**Calculated volume per atom and density of crystals that contain oxygen**

For 12 crystals that contain oxygen I calculated the volume per atom and density with PBE, using the unnamed plane-wave code, and the following table sets out the results. The column with the mean atomic mass needs no calculation, since the formula already fixes it.

```
crystal,structure,volume per atom (Å³),density (g/cm³),mean atomic mass (u)
Ba7O,Fm-3m,52.36,3.874,122
Ba2Hf2O,P-3m1,26.88,8.002,130
Ca2Ag2O,Fd-3m,25.82,4.012,62
La2O3,P-62m,23.11,4.682,65
TaNbO,Pmmn,18.75,8.556,97
SnO2,P3_121,18.38,4.539,50
SrO,R3m,17.47,4.925,52
SrO,WC type,17.33,4.963,52
Ta2B2O,I4/mmm,15.24,8.704,80
Zn3O,I4/mmm,13.90,6.337,53
AlO,P4/nmm,12.92,2.763,21
Li2ZnO2,Pn-3m,10.33,3.577,22
```

Where the volume per atom is larger, the mean atomic mass is mostly higher as well. I would point to SnO2 and Ta2B2O as a case that goes against this. Although SnO2 has the larger volume per atom (18.38 Å³, compared with 15.24 Å³), its mean atomic mass (50 u) is lower than that of Ta2B2O (80 u).